Computed minimum direct gap and electron affinity for films with (0001) faces

This table covers 10 films with (0001) faces. For each crystal it gives the minimum direct gap and electron affinity. The values come from calculations with HSE06@PBE in GPAW. The crystal structures were relaxed beforehand with PBE.

<table>
<tr><th>crystal</th><th>crystal structure</th><th>film</th><th>minimum direct gap (eV)</th><th>electron affinity (eV)</th></tr>
<tr><td>Te(0001)</td><td>P3_121</td><td>6.0 Å</td><td>1.18</td><td>5.2</td></tr>
<tr><td>SrCd2P2(0001)</td><td>P-3m1</td><td>7.3 Å</td><td>1.41</td><td>3.2</td></tr>
<tr><td>Ge15P2N18(0001)</td><td>–</td><td>8 Å, P at the surface</td><td>2.09</td><td>4.5</td></tr>
<tr><td>SnO2(0001)</td><td>P3_121</td><td>12.8 Å</td><td>2.99</td><td>5.8</td></tr>
<tr><td>Si3N4(0001)</td><td>–</td><td>7 Å, N at the surface</td><td>3.26</td><td>3.4</td></tr>
<tr><td>AlGaO3(0001)</td><td>R-3</td><td>4.5 Å</td><td>4.39</td><td>2.8</td></tr>
<tr><td>MgSnO3(0001)</td><td>R-3</td><td>19.0 Å</td><td>4.40</td><td>3.1</td></tr>
<tr><td>MgGeO3(0001)</td><td>R-3</td><td>13.9 Å</td><td>5.40</td><td>1.8</td></tr>
<tr><td>SiO2(0001)</td><td>P3_121</td><td>7.3 Å</td><td>5.44</td><td>4.4</td></tr>
<tr><td>Al2O3(0001)</td><td>R-3c</td><td>10.9 Å</td><td>6.37</td><td>1.4</td></tr>
</table>

As a rule, a larger minimum direct gap goes with a smaller electron affinity in this table. An exception is SiO2(0001). Its minimum direct gap of 5.44 eV is larger than the 4.39 eV of AlGaO3(0001). Its electron affinity of 4.4 eV is larger than the 2.8 eV of AlGaO3(0001). A similar minimum direct gap does not mean a similar electron affinity. MgGeO3(0001) and SiO2(0001) show this. Their minimum direct gaps are 5.40 eV and 5.44 eV, their electron affinities 1.8 eV and 4.4 eV.